**Computed maximum shift of a host atom and defect formation energy of point defects in crystals that contain selenium**

We calculate the maximum shift of a host atom and defect formation energy of 12 point defects in crystals that contain selenium with r2SCAN+rVV10, using VASP 6.6.1, and collect the results in the table below.

| crystal | crystal structure | defect | max. shift of a host atom (Å) | defect formation energy (eV) |
|---|---|---|---|---|
| TiMo3Se4S4 | Pmm2 | Mo vacancy (site 1 of 3), cell of 23 atoms | 1.029 | 2.90 |
| PdSeS | Pca2_1 | Pd vacancy, cell of 23 atoms | 0.241 | 1.93 |
| HfMoTeSe3 | P3m1 | Se-on-Hf antisite, cell of 24 atoms | 0.220 | 3.26 |
| WMoTeSe3 | P3m1 | W-on-Se antisite (site 3 of 3), cell of 24 atoms | 0.143 | 6.11 |
| Mo2TeSe2S | P3m1 | Mo vacancy (next to 3 S and 3 Se), cell of 23 atoms | 0.130 | 5.91 |
| TaMoTe2Se2 | P3m1 | Te-on-Se antisite (next to 3 Mo), cell of 24 atoms | 0.113 | 0.45 |
| TaW2MoSe8 | Pmm2 | W-on-Se antisite (site 1 of 4), cell of 24 atoms | 0.099 | 4.58 |
| WSeS | P-6m2 | W vacancy (next to 6 Se), cell of 23 atoms | 0.089 | 4.98 |
| NbWMo2Se8 | P-6m2 | Se vacancy (site 3 of 4), cell of 35 atoms | 0.088 | 3.28 |
| PtSeS | P3m1 | S-on-Se antisite (site 1 of 3), cell of 36 atoms | 0.084 | -0.14 |
| W2TeSe3 | P3m1 | Se vacancy (site 3 of 6), cell of 35 atoms | 0.071 | 3.56 |
| W2Te2SeS | P3m1 | S-on-Se antisite, cell of 24 atoms | 0.032 | -0.44 |

Comparing the defect formation energy with the maximum shift of a host atom, we see no consistent pattern. The defect formation energy spans from -0.44 eV for the S-on-Se antisite in W2Te2SeS to 6.11 eV for the W-on-Se antisite in WMoTeSe3.

The defects are neutral, and their energies refer to atoms exchanged with the pure elements.